# Results for crystals that contain oxygen: band gap, density, volume per atom and formation energy

Listed below are 12 crystals that contain oxygen together with their band gap, density, volume per atom and formation energy. Each value is the result of a PBEsol calculation performed in VASP.

| crystal | structure | band gap (eV) | density (g/cm³) | volume per atom (Å³) | formation energy (eV/atom) |
|---|---|---|---|---|---|
| TiWO4 | Pc | 0.000 | 8.23 | 9.95 | -2.46 |
| LuAl2CNO | R-3m | 0.248 | 6.37 | 11.78 | -1.63 |
| Hf5C5O2 | C2/m | 0.000 | 11.55 | 11.79 | -1.36 |
| Yb2TiSnO6 | P4/mmm | 1.755 | 8.56 | 11.81 | -2.85 |
| Sr2HfTiO6 | Amm2 | 2.616 | 6.39 | 12.94 | -3.37 |
| WTeO6 | P2_1 | 0.468 | 6.43 | 13.15 | -1.53 |
| LiInO | P4/mmm | 0.000 | 5.77 | 13.21 | -1.18 |
| MgIn4CdO8 | F-43m | 1.385 | 6.40 | 13.41 | -1.74 |
| NaScZr2O6 | Pmm2 | 2.939 | 4.17 | 13.80 | -3.08 |
| Sr3TiMoO8 | R3m | 2.667 | 4.61 | 14.80 | -2.86 |
| Ba3Ta2SnO9 | P-3m1 | 1.456 | 7.49 | 15.32 | -2.79 |
| KAgO | P6_3/mmc | 0.000 | 4.87 | 18.52 | -0.51 |

Across the table, the band gap tends to decrease as the formation energy increases, though not in every case. The tendency does not hold for WTeO6 and TiWO4: with -1.53 eV/atom the formation energy of WTeO6 is higher than the -2.46 eV/atom of TiWO4, while the band gap of WTeO6, 0.468 eV, is larger than that of TiWO4, 0.000 eV.

As is usual for PBEsol, the calculated band gaps are expected to fall below measured values. The calculations give no indication of whether each of these crystals can be produced. Some of them have so far been described only in theory.